This table covers 9 point defects in crystals that contain selenium. Their density of states near the Fermi level and change in volume per atom were calculated with PBE+D3(BJ) using GPAW 26.7.0.

| crystal | crystal structure | defect | DOS within 0.4 eV of the Fermi level (states/eV per atom) | change in volume (%) |
|---|---|---|---|---|
| TiSeS | P3m1 | 16.7% Sb | 0.3 | 1.2 |
| NbWSe2S2 | P-6m2 | 25% As | 0.4 | -1.1 |
| TaMoSe4 | P-6m2 | I-doped, cell of 24 atoms | 0.4 | 0.5 |
| TaSe2 | CdI2 type | 25% P, −2.25% biaxial strain in the (0001) plane | 0.4 | -4.0 |
| Sn2TeSeS2 | P3m1 | 25% As | 0.4 | -0.9 |
| HfSnTeSe3 | P3m1 | 16.7% Cl | 0.3 | 1.5 |
| VSbSe4 | P-6m2 | Mo-doped, cell of 24 atoms | 0.5 | -0.5 |
| NbMoSe2S2 | P-6m2 | Bi-doped, cell of 24 atoms | 0.3 | 4.3 |
| TiSnSe4 | P2/m | As-doped, cell of 24 atoms | 0.3 | 2.9 |

A higher density of states near the Fermi level goes, on the whole, with a smaller change in volume per atom. Mo-doped VSbSe4 runs against this tendency: its density of states near the Fermi level of 0.5 states/eV per atom is higher than that of TaSe2 with 25% P (0.4 states/eV per atom), yet its change in volume per atom, -0.5 %, is larger than the -4.0 % of TaSe2 with 25% P. Between TaSe2 with 25% P, at -4.0 %, and Bi-doped NbMoSe2S2, at 4.3 %, lie all other changes in volume per atom of the table.